### Table of phosphorus-doped crystals that contain oxygen with maximum gap near the Fermi level and maximum atomic spin moment

The table lists maximum gap near the Fermi level and maximum atomic spin moment for 7 phosphorus-doped crystals that contain oxygen. I calculated all values with HSE06 in VASP. I relaxed all crystal structures with PBEsol before these calculations.

| crystal | crystal structure | defect | max. gap near the Fermi level (eV) | max. spin moment of an atom (μB) |
|---|---|---|---|---|
| ZnCdSiO4 | I2_12_12_1 | P-doped, cell of 28 atoms | 2.1 | 0.36 |
| Li3TaO4 | C2/c | P-doped, cell of 32 atoms | 1.3 | 0.35 |
| ZrHfGe2O8 | I-4 | P-doped, cell of 24 atoms | 1.2 | 0.12 |
| TiO2 | Pbcn | P-doped, cell of 24 atoms | 1.4 | 0.44 |
| Si3GeO8 | Cmmm | P-doped, cell of 24 atoms | 2.4 | 0.43 |
| La2O3 | P-3m1 | P-doped, +1.5% biaxial strain in the (0001) plane, cell of 30 atoms | 2.2 | 0.34 |
| MgO | rock salt | P-doped, cell of 32 atoms | 4.0 | 0.33 |

Of all entries, P-doped MgO has the largest maximum gap near the Fermi level (4.0 eV) and P-doped ZrHfGe2O8 the smallest (1.2 eV). In this table the maximum gap near the Fermi level does not follow the maximum atomic spin moment in any clear way.